We calculated formation energy and shear modulus for 15 crystals of space group Cmmm that contain silicon. The method was PBEsol and the program was GPAW. The results are collected in the table below.

<table>
<tr><th>crystal</th><th>formation energy (eV/atom)</th><th>shear modulus (GPa)</th></tr>
<tr><td>WMoSi4</td><td>-0.520</td><td>194</td></tr>
<tr><td>W2Si3Ge</td><td>-0.322</td><td>186</td></tr>
<tr><td>WMoSi2Ge2</td><td>-0.308</td><td>173</td></tr>
<tr><td>SiGeO4</td><td>-2.223</td><td>167</td></tr>
<tr><td>TaWSi2Ge2</td><td>-0.303</td><td>160</td></tr>
<tr><td>NbMoSi4</td><td>-0.569</td><td>159</td></tr>
<tr><td>NbWSi2Ge2</td><td>-0.351</td><td>155</td></tr>
<tr><td>TiSiO4</td><td>-2.859</td><td>148</td></tr>
<tr><td>HfSiO4</td><td>-2.951</td><td>135</td></tr>
<tr><td>SnSiO4</td><td>-2.123</td><td>129</td></tr>
<tr><td>SiGeSn2O8</td><td>-1.921</td><td>117</td></tr>
<tr><td>LuYOs4Si4</td><td>-0.701</td><td>87</td></tr>
<tr><td>CoMoSi4</td><td>-0.277</td><td>80</td></tr>
<tr><td>NbSi</td><td>-0.405</td><td>78</td></tr>
<tr><td>ScZrNi4Si4</td><td>-0.873</td><td>78</td></tr>
</table>

Of all the crystals here, CoMoSi4 has the highest formation energy, with -0.277 eV/atom. The lowest formation energy is found for HfSiO4, with -2.951 eV/atom. Knowing the shear modulus of a crystal here tells us little about its formation energy. The two are not clearly related.